### Calculated density, mean nearest-neighbour distance and lattice parameter b for crystals of space group P2_1/m that contain sulfur

We calculated the density, mean nearest-neighbour distance and lattice parameter b of 9 crystals of space group P2_1/m that contain sulfur with PET-MAD-S 1.6+D3(BJ), using UPET. The results are shown in the table below. The mean atomic mass in the table comes from the formula of each crystal, not from the calculations.

```
crystal   mean atomic mass (u)  density (g/cm³)  mean nearest-neighbour distance (Å)  b (Å)
W2SeS3                   90.47              8.0                                2.423   3.21
WMoSe3S                  91.46              7.6                                2.461   3.27
HfS2                     80.87              6.8                                2.555   3.76
Mo2TeS3                  69.28              5.8                                2.447   3.24
HfS3                     68.67              5.6                                2.326   3.59
Sb4Se3S3                 82.01              5.2                                2.568   3.93
ZrS3                     46.85              3.7                                2.335   3.63
TiS3                     36.01              3.2                                2.239   3.38
NaHS                     18.69              1.9                                1.761   4.35
```

Comparing any two crystals in the table, the one with the larger lattice parameter b will usually have the lower density. This is a general pattern rather than a rule without exceptions. HfS2 does not follow this pattern. Its lattice parameter b of 3.76 Å is larger than the 3.38 Å of TiS3, yet its density, 6.8 g/cm³, is higher than that of TiS3 (3.2 g/cm³). We might expect a steady trend when one element moves down its group. In TiS3 3.38 Å, ZrS3 3.63 Å, HfS3 3.59 Å, however, the lattice parameter b goes up at some steps and down at others. Of all the crystals in the table, NaHS has the largest lattice parameter b, at 4.35 Å, and W2SeS3 has the smallest lattice parameter b, at 3.21 Å.